Table of density of states near the Fermi level and surface energy for films that contain titanium

We calculated the density of states near the Fermi level and surface energy of 8 films that contain titanium with PBEsol in VASP, and the table summarizes the results.

| crystal | crystal structure | film | DOS within 0.2 eV of the Fermi level (states/eV per atom) | surface energy (J/m²) |
|---|---|---|---|---|
| Ti3CN2(010) | Immm | 4.2 Å | 0.4 | 1.729 |
| TiO(10-11) | P-62m | 4.7 Å | 0.6 | 1.734 |
| TiFeSb(110) | half-Heusler | 6.2 Å | 0.9 | 1.742 |
| TiAl2(001) | I4_1/amd | 6.0 Å | 0.4 | 1.751 |
| TiAu(110) | Pmma | 3.6 Å | 1.1 | 1.837 |
| TiNi3(111) | Cu3Au type | 4.1 Å | 1.2 | 2.410 |
| TiNbCN(11-20) | P3m1 | 4.4 Å | 0.8 | 2.715 |
| TiMo5(100) | P2/m | 5.5 Å | 1.2 | 3.475 |

Crystals with a higher density of states near the Fermi level mostly have a higher surface energy as well, though this is a tendency and not a strict rule. The trend does not hold for TiAu(110) and TiNbCN(11-20). The density of states near the Fermi level is 1.1 states/eV per atom for TiAu(110) and 0.8 states/eV per atom for TiNbCN(11-20), while the surface energy is 1.837 J/m² and 2.715 J/m² respectively, so the surface energy of TiAu(110) is lower.